The following table gives 10 crystals that contain fluorine together with their band gaps, as obtained from G0W0@PBEsol calculations run in VASP. The structures themselves come from an earlier relaxation with PBEsol, not from the method used for the properties. Do not mistake the mean atomic mass for a computed property, because it comes straight from the formula of each crystal.

```
crystal           structure  band gap (eV)  mean atomic mass (u)
Mg2NF              I4_1/amd            4.1                 20.40
Na2CaOF2             P4/mmm            4.7                 23.34
CdF2               fluorite            5.4                 50.14
Cs2MgH2F2            I4/mmm            6.2                 47.16
CsBrF6                  R-3            7.1                 40.85
LiAsF6                  R-3           10.3                 24.48
SrCa2F6              I4/mmm           10.4                 31.31
CsMgF3     cubic perovskite           10.6                 42.84
KHF2                 I4/mcm           11.3                 19.53
KMgF3      cubic perovskite           11.4                 24.08
```

If you compare the band gap with the mean atomic mass crystal by crystal, no clear trend appears. The band gap ranges from 4.1 eV for Mg2NF up to 11.4 eV for KMgF3.